Ionisation energy, minimum direct gap and surface energy for films that contain barium

The table lists ionisation energy, minimum direct gap and surface energy for 12 films that contain barium, calculated with r2SCAN in GPAW 26.7.0.

```
crystal,crystal structure,film,ionisation energy (eV),minimum direct gap (eV),surface energy (J/m²)
BaAg2SnS4(010),I222,10.7 Å,5.60,1.588,0.290
BaO2(001),I4/mmm,13.7 Å,4.59,2.717,0.337
BaBr2(001),Pnma,4.9 Å,7.71,5.752,0.151
BaO(001),rock salt,8.4 Å,3.21,2.547,0.443
BaTeS2(100),P-42_1m,3.6 Å,4.50,1.232,0.451
BaCSNCl(010),P2_1/m,4.6 Å,6.69,4.654,0.232
Ba2Li2CS(11-20),P-6m2,6.2 Å,2.41,0.426,0.541
BaH2(100),Pnma,9.9 Å,4.99,3.502,0.428
Ba2TaBiO6(010),C2/m,6.1 Å,5.50,3.432,0.530
Ba2Si(111),antifluorite,13.9 Å,1.97,0.440,0.345
Ba2TlPCl2(11-20),P-6m2,6.6 Å,2.72,0.301,0.441
BaCuO2(001),Cmcm,8.0 Å,3.64,0.831,0.637
```

As a tendency, minimum direct gap is larger in crystals whose ionisation energy is higher. One exception: BaAg2SnS4(010), with ionisation energy 5.60 eV, has a minimum direct gap of 1.588 eV, while BaO2(001), with ionisation energy 4.59 eV, has 2.717 eV. So BaAg2SnS4(010) has the higher ionisation energy but its minimum direct gap is smaller. A further exception is BaTeS2(100). Its ionisation energy of 4.50 eV is higher than that of BaO(001) (3.21 eV), but its minimum direct gap of 1.232 eV is smaller than the 2.547 eV of BaO(001). BaBr2(001) has the largest minimum direct gap in the table (5.752 eV), Ba2TlPCl2(11-20) the smallest (0.301 eV).